Crystals of space group Pa-3: lattice parameter a, band gap and elastic constant C12

Unnamed-code calculations with rVV10 gave the lattice parameter a, band gap and elastic constant C12 of the 6 crystals of space group Pa-3 in the table. The mean atomic mass is not a calculated result but follows from the formula.

```
crystal   a (Å)  band gap (eV)  mean atomic mass (u)  C12 (GPa)
PdS2     6.0158          0.000                  56.8      95.79
PdSe2    6.3356          0.000                  88.1      75.18
PdTe2    6.7701          0.000                 120.5      55.33
Te2C     7.4715          1.045                  89.1       8.66
Se2C     7.0288          2.141                  56.7       7.91
CS2      6.7460          2.922                  25.4       7.34
```

In this table, a larger band gap usually comes with a lower elastic constant C12. In the series PdS2 95.79 GPa, PdSe2 75.18 GPa, PdTe2 55.33 GPa, where one element moves down its group, the elastic constant C12 falls at each step.